Using Quantum ESPRESSO at the PBEsol level, the band gap and formation energy were obtained for 17 crystals that contain zinc. They are listed below. The mean atomic mass column is obtained from the formula, not from the calculations.

```
crystal              band gap (eV)  formation energy (eV/atom)  mean atomic mass (u)
Na2ZnGeO4 (C222_1)            2.63                      −1.746                    31
TaNbZnO6 (P4_2nm)             2.53                      −2.520                    48
MgZnCd2Te4 (P222_1)           1.14                      −0.480                   103
Zn3BeCd3Se7 (R3m)             0.77                      −0.582                    78
CaZnCd2O4 (P3m1)              0.40                      −1.542                    49
ZnCd4Te4Se (R3m)              0.38                      −0.393                   110
MgZn4CdO6 (P3m1)              0.31                      −1.571                    41
MgZn4Cd3O8 (Pm)               0.29                      −1.413                    47
ZnHgS2 (P-6m2)                0.00                      −0.289                    83
Mg5Zn5Ag2 (Pm)                0.00                       0.010                    55
ZnHgO2 (R3m)                  0.00                      −0.791                    74
ZnAu2SnSe4 (I-42m)            0.00                      −0.190                   112
ZnAl3Ni4 (P4/mmm)             0.00                      −0.561                    48
Zn2Pb (P6_3/mmc)              0.00                       0.100                   113
ZnGeTe2 (R-3m)                0.00                      −0.128                    98
La2Zn6Ge2Sn (Amm2)            0.00                      −0.433                    85
MgZnNi (Imma)                 0.00                      −0.264                    49
```

The extremes of formation energy are Zn2Pb with 0.100 eV/atom and TaNbZnO6 with −2.520 eV/atom. Crystals with a higher mean atomic mass mostly have a higher formation energy as well. The tendency does not hold for MgZnCd2Te4 and Mg5Zn5Ag2. Although MgZnCd2Te4 has the higher mean atomic mass of the two (103 u, 55 u), its formation energy of −0.480 eV/atom is lower than the 0.010 eV/atom of Mg5Zn5Ag2.

Bear in mind that some of these crystals exist only on paper, and calculations like these cannot tell whether all of them can be made.